**Sheets that contain fluorine: minimum direct gap and mean nearest-neighbour distance**

For 6 sheets that contain fluorine, the minimum direct gap and mean nearest-neighbour distance listed here come from calculations with LDA, carried out in SIESTA.

| crystal | form | minimum direct gap (eV) | mean nearest-neighbour distance (Å) |
|---|---|---|---|
| PtAsF | single layer | 2.03 | 2.31 |
| PbClF | single layer | 4.07 | 2.65 |
| PbBrF | single layer | 3.34 | 2.70 |
| PbF4 | 3 layers | 1.73 | 2.05 |
| TlF | 2 layers | 3.02 | 2.44 |
| CdF2 | turned 180°, F over Cd | 3.17 | 2.23 |

The largest mean nearest-neighbour distance in the table belongs to PbBrF, at 2.70 Å, while PbF4 sits at the other end with 2.05 Å. There is a general trend linking the two properties. Crystals whose mean nearest-neighbour distance is larger mostly have a minimum direct gap that is larger too. The comparison between PtAsF and CdF2 breaks the pattern. The mean nearest-neighbour distance is 2.31 Å for PtAsF and 2.23 Å for CdF2, but the minimum direct gap of PtAsF, 2.03 eV, is smaller than the 3.17 eV found for CdF2.